### Summary of lattice parameter a and maximum zone-centre phonon frequency without LO shift for crystals of space group Fm-3m

The table below lists the lattice parameter a and maximum zone-centre phonon frequency without LO shift of 15 crystals of space group Fm-3m, as calculated with PET-MAD-S 1.6+D3(BJ) in UPET 0.3.1.

```
crystal,a (Å),"max. phonon at Γ, no LO shift (cm⁻¹)"
Cs2SnI6,11.5707,160.7
Cs2PdI6,11.2525,201.7
Rb2PtI6,11.1597,185.8
Cs2PdBr6,10.5866,252.2
Cs2PdCl6,10.1673,334.9
Cs2TaNbS6,9.7825,446.1
Rb2TaNbS6,9.7104,464.4
K2TaNbS6,9.6647,477.9
Na2TaNbS6,9.6102,493.9
Cs2PdF6,8.9300,592.1
Cs2GeF6,8.9114,585.8
Cs2SiF6,8.8214,723.6
Ba2YNbO6,8.4316,795.9
Ba2SnPbO6,8.4097,730.9
SrV2O6,7.4498,876.4
```

As a rule, though not without exceptions, the crystals with the higher maximum zone-centre phonon frequency without LO shift are those with the smaller lattice parameter a. One exception is Cs2PdI6, compared with Rb2PtI6. Although the maximum zone-centre phonon frequency without LO shift of Cs2PdI6 is higher (201.7 cm⁻¹ against 185.8 cm⁻¹), its lattice parameter a (11.2525 Å) is larger than that of Rb2PtI6 (11.1597 Å).